Crystals of four elements compared by minimum direct gap and effective hole mass

Here we compare minimum direct gap and effective hole mass for 14 crystals of four elements. The values come from calculations with r2SCAN, run in GPAW. The formula fixes the mean atomic mass. It is not an output of the calculations.

```
crystal      structure  mean atomic mass (u)  minimum direct gap (eV)  hole mass (mₑ)
Sc2AlInN4         Cmmm                 35.97                      1.4           0.351
Cs2AgSbI6        Fm-3m                125.69                      1.7           0.312
CsLuBr2Cl2         R3m                 89.76                      4.9           1.884
Mg2Cd3Hg3S8       P222                 77.76                      1.4           0.374
Ba3Ti2PbO9        Cmmm                 57.26                      2.2           1.388
Be2Hg2SeS3        P3m1                 74.29                      0.8           0.408
MgSnTeSe          P3m1                 87.40                      0.5           0.155
LaLuAl2O6          R32                 46.38                      5.5           0.976
MgZn3Se3S           Pm                 61.18                      2.2           0.378
CuAgSb2S4       Pmn2_1                 67.90                      1.0           0.756
Tl2AgBiCl6       Fm-3m                 93.83                      2.5           0.416
RbPbI2Br          Pmmm                125.27                      2.6           0.431
Zn2CdHgTe4          Cm                119.27                      0.9           0.174
Ta3SbN4O4           Cm                 65.39                      2.9           1.314
```

Effective hole mass and minimum direct gap tend to move together. Where the effective hole mass is larger, the minimum direct gap is mostly larger. Take Be2Hg2SeS3 and Cs2AgSbI6. Be2Hg2SeS3 has the larger effective hole mass, 0.408 mₑ against 0.312 mₑ. But its minimum direct gap is smaller, 0.8 eV against 1.7 eV. Split the table in two. The 3 crystals that contain oxygen average 1.226 mₑ in effective hole mass, the others 0.513 mₑ. Effective hole mass spans from 0.155 mₑ for MgSnTeSe to 1.884 mₑ for CsLuBr2Cl2. So CsLuBr2Cl2 has the largest effective hole mass and MgSnTeSe the smallest effective hole mass.

Whether each crystal can be made is a separate question. Calculations like these leave it open. Some of the crystals exist only on paper.